Each row of the table is one of 9 films with (001) faces. The columns give the band gap, ionisation energy and electron affinity. These are results of PBE+rVV10L calculations in VASP. These calculations start from structures relaxed with PBE.

| crystal | crystal structure | film | band gap (eV) | ionisation energy (eV) | electron affinity (eV) |
|---|---|---|---|---|---|
| LuN(001) | rock salt | 11.8 Å | 0.19 | 3.425 | 3.2 |
| MgTiN2(001) | Pnma | 7.1 Å | 1.59 | 4.421 | 2.8 |
| MgZnCdO3(001) | – | 9 Å, Cd at the surface | 0.17 | 4.524 | 4.4 |
| Ge(001) | P4_32_12 | 8.9 Å, H-capped | 1.30 | 5.137 | 3.8 |
| TlBr(001) | rock salt | 6.8 Å | 2.98 | 5.508 | 2.5 |
| HfSnO4(001) | P2/c | 7.9 Å | 2.09 | 5.967 | 3.9 |
| LuTaO4(001) | P2/c | 7.9 Å | 3.15 | 6.326 | 3.2 |
| TiO2(001) | Pnma | 9.1 Å | 2.44 | 6.590 | 4.2 |
| ZrSiO4(001) | I4_1/a | 5.3 Å | 4.04 | 7.360 | 3.3 |

The band gap ranges from 0.17 eV for MgZnCdO3(001) to 4.04 eV for ZrSiO4(001). Crystals with a larger band gap mostly have a higher ionisation energy as well. The tendency does not hold for LuN(001) and MgZnCdO3(001). The band gap of LuN(001) is 0.19 eV, that of MgZnCdO3(001) is 0.17 eV. The ionisation energy of LuN(001) is 3.425 eV, that of MgZnCdO3(001) is 4.524 eV, so it is lower for LuN(001).